For 11 films that contain nickel, GPAW 26.7.0 calculations at the r2SCAN level give the density of states near the Fermi level, work function and surface energy shown below.

| crystal | crystal structure | film | DOS within 0.2 eV of the Fermi level (states/eV per atom) | work function (eV) | surface energy (J/m²) |
|---|---|---|---|---|---|
| Li2InNi(110) | F-43m | 10.8 Å | 0.45 | 3.839 | 0.9 |
| ZnNi(110) | P4/mmm | 9.4 Å | 0.45 | 4.516 | 1.9 |
| Al3NiPtRh(110) | P4mm | 8.3 Å | 0.46 | 4.853 | 1.6 |
| NiSi(001) | Pnma | 8.3 Å | 0.46 | 4.536 | 2.1 |
| NiAs(10-10) | NiAs type | 12.5 Å | 0.53 | 5.042 | 0.9 |
| Al3Ni2Ru(100) | Cmmm | 8.1 Å | 0.53 | 4.914 | 2.1 |
| MgGaNi2(110) | Heusler | 6.2 Å | 0.55 | 4.380 | 1.3 |
| Al2CoNi(100) | P2_1 | 13.7 Å | 0.61 | 4.605 | 2.0 |
| InNiAg(11-20) | P3m1 | 4.4 Å | 0.61 | 4.401 | 0.9 |
| HfNi2Si(001) | Pmma | 18.1 Å | 0.63 | 4.078 | 2.6 |
| HfAlNi(10-10) | P-62m | 5.9 Å | 0.76 | 3.969 | 2.4 |

Here density of states near the Fermi level says little about work function.